Gap between filled and empty levels and maximum atomic spin moment for a set of point defects in crystals that contain yttrium

This table holds the gap between filled and empty levels and maximum atomic spin moment that I calculated for 17 point defects in crystals that contain yttrium. The calculations were done with HSE06 in the unnamed plane-wave code. Before these calculations, I had relaxed the crystal structures with r2SCAN.

```
crystal	crystal structure	defect	gap between filled and empty levels (eV)	max. spin moment of an atom (μB)
LuYTa2O8	C2	middle pair of N dopants, cell of 24 atoms	1.99	1.315
Y2ScAlO6	R3	Y vacancy (site 2 of 2), cell of 39 atoms	1.07	0.674
YSiTe3	–	Si-on-Te antisite, sheet, cell of 40 atoms	1.38	0.559
Y2Sc4O9	R3	Sc vacancy (5-fold site), cell of 59 atoms	1.85	0.559
YS2	C2/m	Zr-doped, cell of 24 atoms	0.62	0.539
YSc2In2N5	Imm2	C-doped, cell of 30 atoms	0.69	0.504
BaY2O4	spinel	Ba vacancy, cell of 27 atoms	1.41	0.497
LaY3O6	P3m1	Ca-doped, cell of 40 atoms	0.54	0.419
Y2Ti2O7	Fd-3m	P-doped, cell of 44 atoms	1.81	0.374
YVO4	I4_1/a	Ti-doped, cell of 24 atoms	0.21	0.342
YTaO4	C2/c	Ca-doped, cell of 24 atoms	0.20	0.281
YGaO3	Pnma	Cd-doped, cell of 40 atoms	0.66	0.223
YGa2N3	P3m1	Zn-doped, cell of 24 atoms	0.00	0.203
YAlO3	R32	Mg-doped, cell of 40 atoms	0.20	0.166
LaYO3	R32	Ba-doped, cell of 30 atoms	0.00	0.165
YScAlInO6	R3	Zn-doped, cell of 40 atoms	0.00	0.128
YScTa2O8	P2	Hf-doped, cell of 48 atoms	0.00	0.103
```

I find the largest maximum atomic spin moment for LuYTa2O8 (middle pair of N dopants) (1.315 μB) and the smallest for Hf-doped YScTa2O8 (0.103 μB). On the whole, a larger gap between filled and empty levels goes with a larger maximum atomic spin moment in this table. P-doped Y2Ti2O7 and Zr-doped YS2 are an exception. P-doped Y2Ti2O7 has the larger gap between filled and empty levels (1.81 eV against 0.62 eV). Yet its maximum atomic spin moment is smaller, at 0.374 μB against 0.539 μB. Comparing the Ba vacancy in BaY2O4 with the Y vacancy in Y2ScAlO6 gives another exception. The Ba vacancy in BaY2O4 has the larger gap between filled and empty levels, 1.41 eV compared with 1.07 eV. Its maximum atomic spin moment, however, is smaller, with 0.497 μB for the Ba vacancy in BaY2O4 and 0.674 μB for the Y vacancy in Y2ScAlO6.